### Computed density, minimum optical phonon frequency, mean nearest-neighbour distance and maximum zone-centre phonon frequency without LO shift for crystals of three elements

Computed with PBEsol (VASP 6.6.1): density, minimum optical phonon frequency, mean nearest-neighbour distance and maximum zone-centre phonon frequency without LO shift for 13 crystals of three elements.

| crystal | density (g/cm³) | min. optical phonon at Γ (cm⁻¹) | mean nearest-neighbour distance (Å) | max. phonon at Γ, no LO shift (cm⁻¹) |
|---|---|---|---|---|
| LiHg3O2 (R-3m) | 9.2 | -203 | 2.039 | 712.7 |
| Ti3CN2 (Cmmm) | 5.4 | 243 | 2.112 | 649.5 |
| NaNbO3 (R3m) | 4.4 | 87 | 2.023 | 617.5 |
| YInN2 (Cmmm) | 7.1 | 104 | 2.341 | 541.0 |
| LiAlCl4 (P-42c) | 1.8 | 44 | 2.191 | 505.6 |
| Tl3AsS3 (R3m) | 7.2 | 24 | 2.586 | 342.9 |
| LaSeF (P6_3/mmc) | 6.4 | 81 | 2.658 | 307.3 |
| In4BiP3 (P-43m) | 5.6 | 45 | 2.613 | 286.8 |
| Cd2SeS (Pmn2_1) | 5.3 | 36 | 2.552 | 283.9 |
| Na2HgSe2 (I4/mmm) | 4.6 | -32 | 2.659 | 256.6 |
| V2RuRe (Heusler) | 12.1 | 161 | 2.588 | 246.6 |
| InNiAg (P3m1) | 10.0 | 76 | 2.674 | 190.4 |
| Cd3Te2Se (I4/mmm) | 7.2 | 23 | 2.869 | 134.4 |

Cd3Te2Se has the largest mean nearest-neighbour distance (2.869 Å), NaNbO3 the smallest (2.023 Å). Crystals with a higher maximum zone-centre phonon frequency without LO shift mostly have a smaller mean nearest-neighbour distance. LaSeF breaks the pattern relative to Cd2SeS, with a higher maximum zone-centre phonon frequency without LO shift (307.3 cm⁻¹ vs 283.9 cm⁻¹) but a larger mean nearest-neighbour distance (2.658 Å vs 2.552 Å). A negative frequency in this table stands for an imaginary one, so the structure is not stable in this form.